For 9 crystals that contain zinc, the volume per atom, elastic constant C44 and effective hole mass were calculated in the unnamed code at the PBEsol level and are listed below.

| crystal | volume per atom (Å³) | C44 (GPa) | hole mass (mₑ) |
|---|---|---|---|
| Ca2ZnO3 (P-3m1) | 12.089 | 57 | 0.880 |
| MgZn4O5 (I-4m2) | 11.786 | 66 | 0.634 |
| ZnCuAgSiS4 (I-4) | 18.821 | 38 | 0.455 |
| TiZnN2 (P3m1) | 10.426 | 46 | 0.405 |
| Mg2Zn3TeSe4 (R3m) | 25.007 | 12 | 0.402 |
| Mg2Zn2HgSe5 (I-4m2) | 25.068 | 26 | 0.297 |
| MgZn3Se4 (P3m1) | 23.256 | 18 | 0.296 |
| Zn2CdHgS4 (R3m) | 22.007 | 20 | 0.291 |
| ZnCd3Te4 (P3m1) | 32.584 | 13 | 0.170 |

Crystals with a larger volume per atom mostly have a lower elastic constant C44, though not in every case. Compare Mg2Zn2HgSe5 with MgZn3Se4. The volume per atom of Mg2Zn2HgSe5 is larger (25.068 Å³ against 23.256 Å³), yet its elastic constant C44 (26 GPa) is higher than that of MgZn3Se4 (18 GPa). Of all entries, ZnCd3Te4 has the largest volume per atom at 32.584 Å³, while TiZnN2 has the smallest at 10.426 Å³. The 3 crystals that contain selenium have a mean volume per atom of 24.444 Å³. The others average 17.952 Å³.